## A table of band gap and lattice parameter a for crystals of space group I4/mmm that contain gallium

Using PBE+D3(BJ) in VASP 6.6.1, we calculated the band gap and lattice parameter a of 6 crystals of space group I4/mmm that contain gallium, and the results are listed below. Unlike the other columns, the mean atomic mass comes straight from the formula rather than from the calculations.

\begin{tabular}{lrrr}
\hline
crystal & band gap (eV) & a (Å) & mean atomic mass (u) \\
\hline
Ga5Te3S2 & 0.000 & 3.967 & 79.6 \\
NaGa4 & 0.000 & 4.189 & 60.4 \\
Ga2Cd3Cl2O5 & 0.000 & 3.803 & 52.3 \\
Sr3Ga2Cl2O5 & 1.740 & 3.919 & 46.1 \\
Ca3Ga2Cl2O5 & 2.579 & 3.829 & 34.2 \\
Mg3Ga2Cl2O5 & 1.689 & 3.719 & 30.3 \\
\hline
\end{tabular}

Crystals with a larger lattice parameter a tend to have a higher mean atomic mass as well, though there are exceptions. Exceptions exist. For NaGa4, the lattice parameter a is 4.189 Å and the mean atomic mass 60.4 u, for Ga5Te3S2 they are 3.967 Å and 79.6 u, so the lattice parameter a of NaGa4 is larger while its mean atomic mass is lower.

Calculated with PBE+D3(BJ), band gaps are usually somewhat smaller than in measurements.